This entry collects calculated values of the longitudinal speed of sound, bulk modulus and volume per atom for 10 crystals that contain platinum. All calculations were carried out in VASP 6.6.1 at the PBEsol level.

\begin{tabular}{lrrrr}
\hline
crystal & structure & longitudinal speed of sound (km/s) & bulk modulus (GPa) & volume per atom (Å³) \\
\hline
CsRbPtCl6 & F-43m & 2.318 & 12.45 & 28.19 \\
CsRbPt3S4 & Fmm2 & 2.344 & 24.39 & 25.67 \\
PtSb & rock salt & 3.811 & 141.72 & 20.44 \\
AlPt & R-3m & 4.669 & 191.48 & 14.67 \\
Ta4NiPt & I422 & 4.761 & 244.54 & 16.28 \\
FeCoPt2 & Pmmm & 4.912 & 238.98 & 13.19 \\
PdPtSi2 & Pmc2\_1 & 5.304 & 183.85 & 14.72 \\
PdPtSi2 & Pmn2\_1 & 5.324 & 184.55 & 14.72 \\
NiPtSi2 & Pmn2\_1 & 5.554 & 188.34 & 13.45 \\
CoPtSi2 & Pmc2\_1 & 5.877 & 206.71 & 13.06 \\
\hline
\end{tabular}

Among the crystals listed, Ta4NiPt has the highest bulk modulus, at 244.54 GPa, and CsRbPtCl6 the lowest, at 12.45 GPa. The bulk modulus and the volume per atom tend to move in opposite directions: where the bulk modulus is higher, the volume per atom is mostly smaller. An exception is Ta4NiPt compared with NiPtSi2: its bulk modulus is higher, 244.54 GPa against 188.34 GPa, yet its volume per atom, 16.28 Å³, is larger than the 13.45 Å³ of NiPtSi2.